### Minimum direct gaps of crystals that contain lead

Using the unnamed code with HSE06, we calculated the minimum direct gaps for 8 crystals that contain lead. The table shows what came out. The geometries were not relaxed in this step, but earlier with r2SCAN. We list the mean atomic mass for reference. It is worked out from the formula, not from the calculations.

| crystal | structure | minimum direct gap (eV) | mean atomic mass (u) |
|---|---|---|---|
| ZrTi2Pb3O9 | Cmmm | 3.319 | 63.50 |
| HfTiPb2O6 | Amm2 | 3.867 | 73.68 |
| SiSn2PbO8 | Cmmm | 1.963 | 50.06 |
| SrTi2PbO6 | Amm2 | 3.859 | 48.65 |
| Cd4PbS5 | C2/m | 2.451 | 81.71 |
| ZrTiPb2O6 | Fm-3m | 3.559 | 64.95 |
| Cd2Pb2Te3Se | P3m1 | 2.079 | 137.62 |
| BaTa2Al2Pb3O12 | I4mm | 2.839 | 68.34 |

- Of the crystals in the table, HfTiPb2O6 has the largest minimum direct gap, at 3.867 eV, and SiSn2PbO8 has the smallest minimum direct gap, at 1.963 eV.
- For these crystals, the minimum direct gap and the mean atomic mass seem to vary independently of each other.
- If we split the table, the 4 crystals that contain titanium come to a mean minimum direct gap of 3.651 eV, compared with 2.333 eV for the others.